**Table of calculated band gaps: crystals of four elements**

The table collects the calculated band gaps of 9 crystals of four elements, obtained with PBE0@PBE as implemented in GPAW. The geometries used here had been obtained beforehand by relaxation with r2SCAN. The column of mean atomic masses is given by the formula of each crystal rather than by the calculations.

```
crystal      structure  band gap (eV)  mean atomic mass (u)
La2LuAlO6         C2/m           6.69                  57.6
Si3Ge2SnN8          C2           4.50                  32.9
MgCd2SeS2         Imm2           3.20                  65.4
Mg2Cd2Te3Se       Fmm2           2.75                  91.9
BaCdAsF         P4/nmm           2.35                  85.9
NaHf2BiO6       P4/mmm           4.19                  68.5
Zn3CdTe2S2        Cmm2           2.21                  78.5
CaMgHN              C2           4.28                  19.8
La2YNbO7          Ama2           5.63                  52.0
```

The band gap is largest for La2LuAlO6 (6.69 eV) and smallest for Zn3CdTe2S2 (2.21 eV). Crystals with a larger band gap tend to have a lower mean atomic mass. Counter to the trend, La2LuAlO6 shows a mean atomic mass of 57.6 u, which is higher than the 19.8 u found for CaMgHN, even though La2LuAlO6 has the larger band gap (6.69 eV against 4.28 eV). A mean band gap of 2.63 eV is obtained for the 4 crystals that contain cadmium, and one of 5.06 eV for the rest.